# Computed maximum atomic spin moment and maximum gap near the Fermi level of point defects in crystals that contain oxygen

The table lists maximum atomic spin moment and maximum gap near the Fermi level for 15 point defects in crystals that contain oxygen. All values were calculated with AM05 in SIESTA 5.4.2. These calculations start from structures relaxed with PBEsol.

| crystal | crystal structure | defect | max. spin moment of an atom (μB) | max. gap near the Fermi level (eV) |
|---|---|---|---|---|
| MgZn2CdO4 | Pm | N-doped, cell of 32 atoms | 0.51 | 0.62 |
| HfGeSn2O8 | Immm | Sn vacancy, cell of 23 atoms | 0.86 | 1.04 |
| FeH2SO5 | C2/c | H interstitial, cell of 37 atoms | 3.43 | 1.11 |
| SiO2 | C2/c | 8.33% N | 0.70 | 4.27 |
| NaNbO3 | R-3 | Nb vacancy, cell of 39 atoms | 0.99 | 2.90 |
| ZrTiPb2O6 | P4mm | O vacancy (next to 1 Ti), cell of 29 atoms | 0.03 | 1.75 |
| SiGeO4 | Cmmm | 25% N, +2% biaxial strain in the (001) plane | 0.81 | 1.07 |
| NiO | R-3m | O vacancy, cell of 27 atoms | 1.19 | 0.27 |
| HfSnO4 | I4_1md | 6.25% N | 0.81 | 0.98 |
| YNbSi2O8 | I-4 | N-doped, cell of 24 atoms | 0.60 | 1.42 |
| Al2SiO5 | Pnma | Al vacancy (4-fold site), cell of 31 atoms | 0.77 | 4.68 |
| Ti2AlCuO6 | R3 | Li interstitial, cell of 41 atoms | 0.21 | 0.94 |
| ScTaO4 | P2/c | C-doped, cell of 24 atoms | 1.36 | 1.29 |
| GeSnO4 | Cmmm | F interstitial, cell of 25 atoms | 0.67 | 0.90 |
| Li4GeO4 | Cmcm | Li vacancy (site 1 of 2), cell of 35 atoms | 0.16 | 4.34 |

The maximum atomic spin moment is largest for the H interstitial in FeH2SO5 (3.43 μB). It is smallest for the O vacancy in ZrTiPb2O6 (0.03 μB). No clear link between the maximum gap near the Fermi level and the maximum atomic spin moment appears in these data.